### Computed surface energy and density of states near the Fermi level for a set of films with (100) faces

For 10 films with (100) faces, the surface energy and density of states near the Fermi level were calculated with PBE in VASP. The values are given below.

<table>
<tr><th>crystal</th><th>crystal structure</th><th>film</th><th>surface energy (J/m²)</th><th>DOS within 0.2 eV of the Fermi level (states/eV per atom)</th></tr>
<tr><td>NbWO4(100)</td><td>Cmmm</td><td>14.1 Å</td><td>1.244</td><td>0.5</td></tr>
<tr><td>PtIrO4(100)</td><td>Cmmm</td><td>12.9 Å</td><td>0.856</td><td>0.8</td></tr>
<tr><td>TiCu2Mo(100)</td><td>Pmn2_1</td><td>6.6 Å</td><td>1.709</td><td>0.9</td></tr>
<tr><td>W2Mo3(100)</td><td>C2/m</td><td>12.9 Å</td><td>3.014</td><td>0.7</td></tr>
<tr><td>Cu2AgSn(100)</td><td>Ama2</td><td>4.4 Å</td><td>0.742</td><td>0.5</td></tr>
<tr><td>ZrTi2O(100)</td><td>Cmmm</td><td>7.0 Å</td><td>1.781</td><td>1.3</td></tr>
<tr><td>CuAgAu2Sn2(100)</td><td>Immm</td><td>4.0 Å</td><td>0.594</td><td>0.3</td></tr>
<tr><td>Pd2Rh(100)</td><td>C2/m</td><td>13.5 Å</td><td>1.703</td><td>2.3</td></tr>
<tr><td>NiRu5(100)</td><td>Pmn2_1</td><td>8.1 Å</td><td>3.063</td><td>1.5</td></tr>
<tr><td>Al4CuRu(100)</td><td>P4/nmm</td><td>6.2 Å</td><td>1.315</td><td>0.5</td></tr>
</table>

NiRu5(100) has the highest surface energy (3.063 J/m²) and CuAgAu2Sn2(100) the lowest surface energy (0.594 J/m²). A tendency is seen for the density of states near the Fermi level to be higher in crystals whose surface energy is higher. An exception is W2Mo3(100): its surface energy is higher than that of Pd2Rh(100) (3.014 J/m² against 1.703 J/m²), yet its density of states near the Fermi level is lower (0.7 states/eV per atom against 2.3 states/eV per atom). Al4CuRu(100) and PtIrO4(100) likewise depart from the tendency. The surface energy of Al4CuRu(100) is higher (1.315 J/m² against 0.856 J/m²), but its density of states near the Fermi level, at 0.5 states/eV per atom, is lower than the 0.8 states/eV per atom of PtIrO4(100). The 4 crystals that contain copper have a mean surface energy of 1.090 J/m², the others one of 1.944 J/m².